## Films that contain arsenic: electron affinity, band gap and ionisation energy

Calculations with LDA in SIESTA 5.4.2 gave the electron affinity, band gap and ionisation energy listed here. The table holds 12 films that contain arsenic. Before these calculations, the structures had been relaxed with r2SCAN.

```
crystal             crystal structure    film  electron affinity (eV)  band gap (eV)  ionisation energy (eV)
Ga2In3As3P2(11-20)                R3m   4.1 Å                    3.73           1.69                     5.4
In2SbAs(11-20)                   P3m1   6.7 Å                    4.39           0.73                     5.1
Al3Ga2As5(11-20)                  R3m   4.0 Å                    3.72           1.85                     5.6
Al5SbAs3P(11-20)                  R3m   4.0 Å                    3.70           1.95                     5.6
In2AsP(11-20)                     R3m   8.4 Å                    4.13           1.07                     5.2
Al2Ga3Sb4As(100)                 Imm2   8.6 Å                    4.24           0.54                     4.8
CuAsS(100)                       Pnma  11.3 Å                    4.37           0.24                     4.6
BaCd2As2(10-11)                 P-3m1   6.9 Å                    3.58           0.69                     4.3
KNa2AsO4(100)                   I-42m  11.5 Å                    3.09           3.18                     6.3
CuSiAsS(11-20)                    R3m   7.5 Å                    4.88           0.58                     5.5
GaAlAs2(11-20)                    R3m   8.0 Å                    4.17           1.11                     5.3
GaIn2AsP2(010)                     Cc   6.2 Å                    4.83           0.51                     5.3
```

- KNa2AsO4(100) has the largest band gap, at 3.18 eV. CuAsS(100) has the smallest, at 0.24 eV.
- There is a tendency here. A larger band gap mostly means a smaller electron affinity.
- The tendency does not hold for Ga2In3As3P2(11-20) and BaCd2As2(10-11). The band gap is 1.69 eV for Ga2In3As3P2(11-20) and 0.69 eV for BaCd2As2(10-11). The electron affinity is 3.73 eV for Ga2In3As3P2(11-20) and 3.58 eV for BaCd2As2(10-11), so larger for Ga2In3As3P2(11-20).